Band gap, electron affinity and ionisation energy for sheets that contain sulfur

Below are 6 sheets that contain sulfur with their band gap, electron affinity and ionisation energy. Each value was computed in VASP at the rSCAN level. Before these calculations, the geometries were relaxed with r2SCAN+D3(BJ).

| crystal | form | band gap (eV) | electron affinity (eV) | ionisation energy (eV) |
|---|---|---|---|---|
| W2SeS3 | 2 layers | 1.377 | 3.7 | 5.1 |
| HfSeS | single layer | 1.204 | 5.0 | 6.2 |
| Hf3Se5S | 2 layers | 0.984 | 5.1 | 6.0 |
| SnS2 | 3 layers | 1.789 | 5.3 | 7.1 |
| Hf2SnS6 | 2 layers | 1.347 | 5.6 | 6.9 |
| Hf2TiS6 | single layer | 0.863 | 5.7 | 6.6 |

Of all entries, Hf2TiS6 shows the largest electron affinity, 5.7 eV. At the other end is W2SeS3, with 3.7 eV. In most cases, where the ionisation energy is higher, the electron affinity is larger. Not all pairs follow the trend. SnS2 has a higher ionisation energy than Hf2TiS6 (7.1 eV vs. 6.6 eV). Its electron affinity is smaller, though: 5.3 eV vs. 5.7 eV.